## Crystals of space group P2 that contain chlorine: volume per atom and lattice parameter b

The following table presents calculated values of the volume per atom and lattice parameter b for 16 crystals of space group P2 that contain chlorine. The calculations were performed in VASP 6.6.1 with PBE+D3(BJ).

| crystal | volume per atom (Å³) | b (Å) |
|---|---|---|
| ZrHfCl4F4 | 22.48 | 7.04 |
| HfVCl8 | 25.59 | 7.19 |
| ZrTiCl8 | 26.18 | 7.32 |
| ScTaCl8 | 26.41 | 7.27 |
| LuTaCl8 | 27.26 | 7.35 |
| TaAsCl8 | 27.33 | 7.34 |
| HfSnCl8 | 27.39 | 7.37 |
| ZrHfCl8 | 27.41 | 7.40 |
| TaInCl8 | 27.84 | 7.83 |
| TaAlCl8 | 27.89 | 8.13 |
| YTaCl8 | 27.93 | 7.43 |
| TaSbCl8 | 28.87 | 7.45 |
| LaTaCl8 | 29.17 | 7.71 |
| TaBiCl8 | 29.26 | 7.63 |
| ZrHfBr4Cl4 | 30.05 | 7.65 |
| YTaBr4Cl4 | 30.56 | 7.68 |

- Among these crystals, the volume per atom is largest for YTaBr4Cl4 (30.56 Å³) and smallest for ZrHfCl4F4 (22.48 Å³).
- Crystals with a larger lattice parameter b tend to have a larger volume per atom as well, although the relation is not strict.
- Compared with TaBiCl8, TaInCl8 has the larger lattice parameter b (7.83 Å against 7.63 Å) and nevertheless the smaller volume per atom (27.84 Å³ against 29.26 Å³), contrary to the tendency.
- The volume per atom increases monotonically along ScTaCl8 26.41 Å³, YTaCl8 27.93 Å³, LaTaCl8 29.17 Å³, a series in which one element descends a group of the periodic table.

The present calculations say nothing about whether each crystal can be synthesised, and certain of them exist only on paper.